Table of surface energy and minimum direct gap for films with (11-20) faces

The table lists the surface energy and minimum direct gap of 9 films with (11-20) faces. All values were calculated with WC in SIESTA.

| crystal | crystal structure | film | surface energy (J/m²) | minimum direct gap (eV) |
|---|---|---|---|---|
| LuF3(11-20) | P-3m1 | 5.8 Å | 0.58 | 6.46 |
| LaOF(11-20) | R-3m | 8.0 Å | 0.97 | 4.30 |
| CaHgI2F2(11-20) | R-3m | 5.9 Å | 0.29 | 2.14 |
| AlInAs2(11-20) | R3m | 4.2 Å | 0.56 | 1.87 |
| Li2ZnCdP2(11-20) | R3m | 4.2 Å | 0.65 | 1.60 |
| SnPbSeS(11-20) | R3m | 12.6 Å | 0.41 | 1.21 |
| SnPbTeS(11-20) | R3m | 8.6 Å | 0.36 | 0.96 |
| Si7C(11-20) | P3m1 | 9.1 Å | 0.86 | 0.65 |
| Bi(11-20) | R-3m | 6.9 Å | 0.52 | 0.33 |

Knowing the surface energy of a crystal here says little about its minimum direct gap.